**Density of states near the Fermi level and work function for a set of films that contain iridium**

Listed below are the density of states near the Fermi level and work function of 11 films that contain iridium. All values were obtained from r2SCAN calculations in VASP. Structural relaxation was carried out beforehand with PBE.

| crystal | crystal structure | film | DOS within 0.2 eV of the Fermi level (states/eV per atom) | work function (eV) |
|---|---|---|---|---|
| TiIrSi2(100) | Pmn2_1 | 3.9 Å | 0.90 | 4.762 |
| Mn3Al3Ir2(0001) | – | 8 Å, Al at the surface | 0.89 | 4.718 |
| TaIr3(111) | Cu3Au type | 6.8 Å | 0.81 | 5.252 |
| IrO2(100) | rutile | 11.4 Å | 0.81 | 6.310 |
| Ir3Te4Se2(100) | – | 10 Å, Se at the surface | 0.65 | 5.280 |
| RhIrO4(100) | Cmmm | 12.8 Å | 0.65 | 6.567 |
| PdIrGe(100) | P4/nmm | 9.7 Å | 0.60 | 4.994 |
| LaIrGe3(100) | I4mm | 8.9 Å | 0.42 | 4.203 |
| PtIrSi2(010) | P2_1/m | 8.9 Å | 0.40 | 4.913 |
| Ni2Ir4P3(111) | – | 10 Å, Ni at the surface | 0.37 | 4.426 |
| Ir2B3(100) | C2/m | 5.2 Å | 0.28 | 5.629 |

Sorting the crystals by work function does not produce any clear ordering in density of states near the Fermi level.